This memo covers 10 crystals of space group P3m1. Their density and elastic constant C13 come from MACE-MPA-0 calculations run in MACE and are given in the table that follows.

```
crystal,density (g/cm³),C13 (GPa)
Ga3SbAs4,5.02,33.0
V3CrMoN5,6.90,171.5
AgAuPd2Ge2,10.79,71.3
HfCo2Cu,10.74,84.5
Al2CuAg,6.04,66.9
SiSnC4,5.22,80.1
Si5SnC6,4.01,77.3
Ti2NbSiC4,4.27,106.1
CaZn2Cd3O6,5.36,75.3
AlIn3As3N,5.26,41.9
```

Knowing the density of a crystal in this set does not tell you much about its elastic constant C13. The mean density is 4.50 g/cm³ among the 3 crystals that contain silicon and 7.16 g/cm³ among those that do not. Of the crystals listed, AgAuPd2Ge2 has the highest density (10.79 g/cm³) and Si5SnC6 has the lowest density (4.01 g/cm³).